### Mean nearest-neighbour distance and density across crystals that contain manganese

This page collects 7 crystals that contain manganese together with their mean nearest-neighbour distance and density, which we calculated with SevenNet-0 using SevenNet 0.13.0. While the other values are calculated, the mean atomic mass is read off from the composition given by the formula.

| crystal | structure | mean atomic mass (u) | mean nearest-neighbour distance (Å) | density (g/cm³) |
|---|---|---|---|---|
| Sc2MnS4 | spinel | 39.0 | 2.464 | 3.033 |
| NbMnC | Pnc2 | 53.3 | 2.031 | 7.479 |
| MnNi | CsCl type | 56.8 | 2.525 | 7.610 |
| Mn5CoSn6 | Immm | 87.2 | 2.683 | 7.736 |
| MnNi | R-3m | 56.8 | 2.471 | 8.691 |
| MnPtSe2 | P-3m1 | 102.0 | 2.666 | 8.708 |
| MnW | CsCl type | 119.4 | 2.609 | 14.500 |

Sorting the table by mean nearest-neighbour distance shows the mean atomic mass mostly rising with it, so crystals with a larger mean nearest-neighbour distance usually have a higher mean atomic mass. One exception to this is Mn5CoSn6, which has a larger mean nearest-neighbour distance than MnW (2.683 Å against 2.609 Å), yet its mean atomic mass of 87.2 u is lower than the 119.4 u of MnW. Of all the crystals in the table, Mn5CoSn6 has the largest mean nearest-neighbour distance at 2.683 Å, while NbMnC has the smallest at 2.031 Å.